## Crystals of two elements and their refractive indices at 589 nm

We calculated the refractive indices at 589 nm of 9 crystals of two elements with PBEsol, using Elk, and collected the results in the table. The structures used here come from an earlier relaxation with r2SCAN, a different method. You can get the mean atomic mass from the formula alone, without any calculation of the crystal.

```
crystal             refractive index at 589 nm  mean atomic mass (u)
Al2Mo3 (P4/mbm)                          4.140                    68
TiPt (CsCl type)                         1.954                   121
TaPt (CsCl type)                         0.681                   188
CdS (rock salt)                          3.668                    72
Ga2Mo3 (P4/mbm)                          4.067                    85
PbO2 (rutile)                            2.491                    80
NbPt (CsCl type)                         1.227                   144
ZnS (rock salt)                          3.549                    49
Pd3Sn (Cu3Au type)                       3.210                   109
```

- There is a clear tendency in the table. Crystals whose refractive index at 589 nm is higher usually have a mean atomic mass that is lower.
- ZnS and Ga2Mo3 break the rule: Ga2Mo3 has a higher refractive index at 589 nm (4.067 against 3.549) and still a higher mean atomic mass (85 u against 49 u).
- The 3 crystals that contain platinum have a mean refractive index at 589 nm of 1.287, the others one of 3.521.